Table of crystals of two elements with their computed band gap and volume per atom

What you see in the table are the band gap and volume per atom of 13 crystals of two elements, calculated with r2SCAN+D3(BJ) using the unnamed code.

```json
[
  {"crystal": "CN (Pnnm)", "band gap (eV)": 4.2, "volume per atom (Å³)": 6.112},
  {"crystal": "HfO2 (Pca2_1)", "band gap (eV)": 5.0, "volume per atom (Å³)": 11.050},
  {"crystal": "Ru3Mo (P6_3/mmc)", "band gap (eV)": 0.0, "volume per atom (Å³)": 13.812},
  {"crystal": "V2Ga (I4/mmm)", "band gap (eV)": 0.0, "volume per atom (Å³)": 13.436},
  {"crystal": "SiO2 (P6_322)", "band gap (eV)": 6.2, "volume per atom (Å³)": 15.390},
  {"crystal": "V2In (I4/mmm)", "band gap (eV)": 0.0, "volume per atom (Å³)": 15.574},
  {"crystal": "BeI2 (Ibam)", "band gap (eV)": 4.3, "volume per atom (Å³)": 34.439},
  {"crystal": "SnO (Cmce)", "band gap (eV)": 1.7, "volume per atom (Å³)": 17.800},
  {"crystal": "CI4 (C2/c)", "band gap (eV)": 1.2, "volume per atom (Å³)": 38.535},
  {"crystal": "GaP (wurtzite)", "band gap (eV)": 1.8, "volume per atom (Å³)": 19.978},
  {"crystal": "NbO2 (Cm)", "band gap (eV)": 0.0, "volume per atom (Å³)": 12.269},
  {"crystal": "TaS2 (CdI2 type)", "band gap (eV)": 0.0, "volume per atom (Å³)": 19.338},
  {"crystal": "La2O3 (Ia-3)", "band gap (eV)": 3.9, "volume per atom (Å³)": 18.267}
]
```

Sorting by volume per atom tells you little about the band gap. The two don't follow each other in any obvious way in this set. Take SiO2 and V2In, with volume per atom values of 15.390 Å³ and 15.574 Å³. Those are nearly the same, but the band gap comes out as 6.2 eV for SiO2 and 0.0 eV for V2In.